The following table summarizes the band gap and mean nearest-neighbour distance of 19 crystals of space group R32 that contain oxygen, as calculated with VASP at the PBEsol level. The mean atomic mass is included for reference and is derived from the chemical formula rather than from the calculations.

| crystal | band gap (eV) | mean nearest-neighbour distance (Å) | mean atomic mass (u) |
|---|---|---|---|
| CaHfAl2O6 | 3.90 | 1.93 | 36.85 |
| LiNbO3 | 2.68 | 1.94 | 29.57 |
| SrZrGa2O6 | 3.18 | 2.01 | 41.43 |
| BaAl2B2O7 | 4.72 | 1.56 | 27.08 |
| RbLiBi2O6 | 0.00 | 2.18 | 60.64 |
| LaLuGa2O6 | 3.71 | 2.03 | 54.93 |
| BaSc2B2O7 | 4.27 | 1.62 | 30.07 |
| BaZr3O6 | 0.00 | 2.12 | 50.70 |
| CaHfFe2O6 | 0.00 | 1.96 | 42.63 |
| LaSc3B4O12 | 4.38 | 1.54 | 25.45 |
| Sc3BiO6 | 3.14 | 2.10 | 43.98 |
| SrTiAl2O6 | 1.91 | 1.91 | 28.54 |
| Sc2PbB2O7 | 4.11 | 1.61 | 35.89 |
| BaSc2SnO6 | 1.21 | 2.05 | 44.19 |
| LaFe2BiO6 | 0.00 | 2.03 | 55.56 |
| BaHfFe2O6 | 0.00 | 2.00 | 52.35 |
| YSc3B4O12 | 4.57 | 1.53 | 22.95 |
| SrHfFe2O6 | 0.00 | 1.98 | 47.38 |
| YAl2GaO6 | 2.67 | 1.90 | 30.86 |

The mean nearest-neighbour distance ranges from 1.53 Å for YSc3B4O12 to 2.18 Å for RbLiBi2O6. A tendency for the mean atomic mass to be higher in crystals whose mean nearest-neighbour distance is larger can be seen in the table. An exception is found for Sc3BiO6 and BaHfFe2O6. The mean nearest-neighbour distance of Sc3BiO6 is larger (2.10 Å against 2.00 Å), yet its mean atomic mass is lower (43.98 u against 52.35 u). A steady increase of the mean nearest-neighbour distance is observed down the group in the series CaHfFe2O6 1.96 Å, SrHfFe2O6 1.98 Å, BaHfFe2O6 2.00 Å.